Values of Fermi velocity and density of states near the Fermi level obtained for crystals of space group P4/mmm

Using GPAW 26.7.0 with revPBE, the Fermi velocity and density of states near the Fermi level were computed for 8 crystals of space group P4/mmm. The table below summarises the results. The structures used here had previously been relaxed with PBEsol. The mean atomic mass was determined from the chemical formula and not from the calculations.

| crystal | mean Fermi velocity (×10⁵ m/s) | mean atomic mass (u) | DOS within 0.2 eV of the Fermi level (states/eV per atom) |
|---|---|---|---|
| Zr2AgPt | 3.761 | 121 | 1.020 |
| Zr2CuPt | 3.727 | 110 | 0.905 |
| TiNbRu2 | 3.523 | 86 | 0.753 |
| AlGaCo2 | 2.559 | 54 | 0.502 |
| HgPd | 9.948 | 154 | 0.256 |
| ZnPd | 10.496 | 86 | 0.212 |
| FeCo3 | 3.234 | 58 | 1.029 |
| HfTi | 3.731 | 113 | 1.627 |

No crystal in the table exceeded ZnPd in Fermi velocity (10.496 ×10⁵ m/s), and none fell below AlGaCo2 (2.559 ×10⁵ m/s). The mean atomic mass and the Fermi velocity generally rose together: a higher mean atomic mass mostly went with a higher Fermi velocity. This tendency did not hold for HfTi and ZnPd. Although HfTi had the higher mean atomic mass (113 u against 86 u), its Fermi velocity of 3.731 ×10⁵ m/s was lower than the 10.496 ×10⁵ m/s of ZnPd.